The table below gives the minimum direct gap and electron affinity of 11 films that contain barium. All values were calculated with PBE0@PBE in GPAW 26.7.0. The calculations used structures that had first been relaxed with r2SCAN.

| crystal | crystal structure | film | minimum direct gap (eV) | electron affinity (eV) |
|---|---|---|---|---|
| BaClF(100) | P4/nmm | 6.5 Å | 6.47 | 0.7 |
| BaAgAs(11-20) | P6_3/mmc | 9.0 Å | 1.57 | 2.5 |
| BaBr2(001) | Pnma | 14.8 Å | 6.32 | 1.2 |
| BaSe(001) | rock salt | 16.7 Å | 3.49 | 1.8 |
| Ba2YTaO6(110) | Fm-3m | 8.9 Å | 4.45 | 2.4 |
| BaCl2(001) | Pnma | 18.7 Å | 7.12 | 0.8 |
| CsBaI3(010) | Pnma | 5.2 Å | 5.75 | 1.7 |
| BaZrO3(100) | I4/mcm | 9.0 Å | 6.12 | 1.4 |
| BaCdAsF(100) | P4/nmm | 6.6 Å | 2.03 | 2.3 |
| BaCd2P2(10-11) | P-3m1 | 3.4 Å | 2.43 | 2.1 |
| BaMgC2O6(11-20) | R-3m | 5.0 Å | 6.52 | 1.7 |

In most cases, the crystals with a larger electron affinity are those with a smaller minimum direct gap. The tendency does not hold for Ba2YTaO6(110) and BaCd2P2(10-11). With 2.4 eV against 2.1 eV, Ba2YTaO6(110) has the larger electron affinity, but with 4.45 eV against 2.43 eV, its minimum direct gap is larger. Of the crystals in the table, BaCl2(001) has the largest minimum direct gap (7.12 eV) and BaAgAs(11-20) the smallest (1.57 eV).